### Effective electron mass, band gap, effective hole mass and mean nearest-neighbour distance across a set of crystals of space group Cm

Here we collect 13 crystals of space group Cm and list their effective electron mass, band gap, effective hole mass and mean nearest-neighbour distance. All values were calculated with rev-vdW-DF2, using VASP.

```
crystal     electron mass (mₑ)  band gap (eV)  hole mass (mₑ)  mean nearest-neighbour distance (Å)
Pb4TeSe2S                  0.2            0.6           0.198                               2.8511
Sn8Te5S3                   0.2            0.5           0.319                               2.7758
In2SeS                     0.3            0.8           0.304                               2.6155
BiSbTeSeS                  0.4            0.4           0.282                               2.8181
Bi3SbS6                    0.2            0.6           0.944                               2.6147
Ge3SnSe4                   0.2            0.7           0.405                               2.6124
BiSb3S6                    0.2            0.7           1.296                               2.5548
MgGeO2                     0.8            1.4           1.810                               1.9603
MgPbSe2                    0.1            0.6           0.175                               2.6815
In4Sb4SeS3                 0.5            0.7           0.599                               2.6609
CdSn3O4                    0.4            0.9           1.521                               2.1593
Be2Br3Cl                   0.3            5.3           2.962                               2.1159
Sn8TeO7                    0.7            1.0           0.867                               2.1916
```

The largest mean nearest-neighbour distance in the table belongs to Pb4TeSe2S, at 2.8511 Å, and the smallest to MgGeO2, at 1.9603 Å. As a rule, the crystals with a larger mean nearest-neighbour distance have a smaller effective hole mass, though the rule is not strict. The tendency does not hold everywhere. Take BiSbTeSeS and MgPbSe2: BiSbTeSeS has the larger mean nearest-neighbour distance, 2.8181 Å against 2.6815 Å, but its effective hole mass of 0.282 mₑ is larger than the 0.175 mₑ of MgPbSe2. A word of caution: whether all of these crystals can be made is not something these calculations reveal. Some exist only on paper.